Calculated effective electron mass and band gap of crystals of space group Pmm2

For 8 crystals of space group Pmm2 we ran revPBE calculations in SIESTA. The table shows the resulting effective electron mass and band gap. Before running these calculations, we relaxed all structures with PBEsol.

| crystal | electron mass (mₑ) | band gap (eV) |
|---|---|---|
| Cs2Pb2Br3Cl3 | 0.342 | 1.85 |
| Zr3SiO8 | 0.568 | 2.70 |
| Sr2HfTiO6 | 1.534 | 2.42 |
| ZrHf3S8 | 0.484 | 0.72 |
| ZrHf3O8 | 0.885 | 4.44 |
| Zr3HfO8 | 0.812 | 4.13 |
| Zr3GeO8 | 0.498 | 2.16 |
| Cs2Pb2I3Br3 | 0.431 | 1.49 |

ZrHf3O8 comes out on top in band gap, at 4.44 eV, while ZrHf3S8 sits at the bottom with 0.72 eV. If you compare pairs of crystals, the one with the larger effective electron mass mostly also has the larger band gap.

Not every pair follows this. For Sr2HfTiO6 the effective electron mass is 1.534 mₑ and the band gap is 2.42 eV. For Zr3HfO8 they are 0.812 mₑ and 4.13 eV. So the larger effective electron mass here comes with the smaller band gap. Averaged over the 5 crystals that contain oxygen, the band gap is 3.17 eV, compared with 1.35 eV for the rest.